This table covers 9 crystals of space group Cm that contain phosphorus. Their lattice parameter c, volume per atom, density and band gap were calculated with rSCAN using VASP.

| crystal | c (Å) | volume per atom (Å³) | density (g/cm³) | band gap (eV) |
|---|---|---|---|---|
| WMoSb2P2 | 5.55 | 18.1 | 8.934 | 0.00 |
| In2AsP | 7.35 | 27.0 | 5.153 | 0.50 |
| AlGaIn2P4 | 6.57 | 22.9 | 4.089 | 1.58 |
| Al4As3P | 6.88 | 22.2 | 3.398 | 1.75 |
| In4AsP3 | 7.27 | 26.3 | 4.941 | 0.79 |
| WMoSbAsP2 | 5.39 | 17.0 | 8.743 | 0.00 |
| In4As3P | 7.41 | 27.7 | 5.350 | 0.26 |
| WMoAs2P2 | 5.15 | 15.8 | 8.584 | 0.00 |
| Ga4As3P | 6.87 | 22.1 | 5.018 | 1.18 |

Between WMoAs2P2, at 5.15 Å, and In4As3P, at 7.41 Å, lie all other lattice parameters c of the table. The lattice parameter c and the volume per atom mostly rise together in this table. Compared with AlGaIn2P4, Al4As3P has a larger lattice parameter c, 6.88 Å against 6.57 Å. Even so, its volume per atom of 22.2 Å³ is smaller than that of AlGaIn2P4, 22.9 Å³. A mean lattice parameter c of 5.36 Å holds for the 3 crystals that contain molybdenum. For the remaining crystals it is 7.06 Å.